### Crystals of space group P4mm: formation energy, maximum zone-centre phonon frequency without LO shift, longitudinal speed of sound and transverse speed of sound

Here we turn to 10 crystals of space group P4mm, whose formation energy, maximum zone-centre phonon frequency without LO shift, longitudinal speed of sound and transverse speed of sound were calculated with PET-OMat-S. All calculations were made in UPET, and the table below sets out the results.

| crystal | formation energy (eV/atom) | max. phonon at Γ, no LO shift (cm⁻¹) | longitudinal speed of sound (km/s) | transverse speed of sound (km/s) |
|---|---|---|---|---|
| Mg2Co3Ni3C2 | -0.13 | 698.4 | 6.70 | 3.6 |
| Nb2W2CN | -0.48 | 633.7 | 6.17 | 3.4 |
| HfV2WN2 | -0.75 | 624.9 | 5.97 | 3.2 |
| Al3CuPtRh3 | -0.85 | 372.2 | 5.45 | 2.8 |
| FeCoNi2Si8 | -0.38 | 370.4 | 6.60 | 3.2 |
| Al3CoNiCu | -0.50 | 353.3 | 6.35 | 3.4 |
| TiCoCuRu | -0.14 | 271.3 | 5.55 | 2.9 |
| MnFe2Ni5Pt2 | -0.06 | 266.2 | 4.93 | 2.5 |
| FeCo3Ni3Pt | -0.05 | 255.1 | 5.26 | 2.8 |
| MnFeCoPd | -0.06 | 252.3 | 5.13 | 2.4 |

Of all the crystals in the table, Mg2Co3Ni3C2 has the highest transverse speed of sound, 3.6 km/s, and MnFeCoPd the lowest, 2.4 km/s. The transverse speed of sound tends to follow the longitudinal speed of sound. Crystals whose longitudinal speed of sound is higher mostly show a higher transverse speed of sound, though not in every case. Exceptions exist, and FeCoNi2Si8 and Nb2W2CN provide one. Although FeCoNi2Si8 has the higher longitudinal speed of sound of the two, 6.60 km/s against 6.17 km/s, its transverse speed of sound of 3.2 km/s is lower than that of Nb2W2CN, 3.4 km/s. The 4 crystals that contain iron have a mean transverse speed of sound of 2.7 km/s, the others one of 3.2 km/s.

These calculations do not tell us whether every crystal listed can be made. Some of them have so far existed only on paper.